For 10 crystals that contain nickel, the maximum atomic spin moment and formation energy were calculated with SIESTA 5.4.2 at the PBEsol level. The results are given in the table. The column for the mean atomic mass is given by the formula and does not depend on the calculations.

| crystal | structure | mean atomic mass (u) | max. spin moment of an atom (μB) | formation energy (eV/atom) |
|---|---|---|---|---|
| MnNi3PdPt3 | P4mm | 115 | 3.281 | -0.10 |
| MnAlNi2 | Heusler | 50 | 3.190 | -0.38 |
| Fe2NiPd | P4/mmm | 69 | 3.120 | 0.07 |
| Mn4NiCuO8 | F-43m | 34 | 2.658 | -1.60 |
| TiCoNiSnO6 | R3 | 38 | 2.536 | -1.70 |
| Co2NiCu8Ag4Rh | P4mm | 76 | 1.559 | 0.25 |
| CoNiCu4Ag2 | P4/nmm | 73 | 1.512 | 0.25 |
| ZnCo2Ni | P4/mmm | 60 | 1.435 | -0.01 |
| Fe2NiS4 | spinel | 43 | 1.037 | -0.65 |
| Ni2Ag7Sn3 | P3m1 | 102 | 0.342 | 0.19 |

For the 3 entries that contain silver, the formation energy averages 0.23 eV/atom. The remaining entries average -0.62 eV/atom. Crystals with a higher formation energy tend to have a higher mean atomic mass as well. A departure from this tendency is seen for CoNiCu4Ag2 and MnNi3PdPt3. Although the formation energy of CoNiCu4Ag2 (0.25 eV/atom) is higher than that of MnNi3PdPt3 (-0.10 eV/atom), its mean atomic mass is lower, at 73 u against 115 u.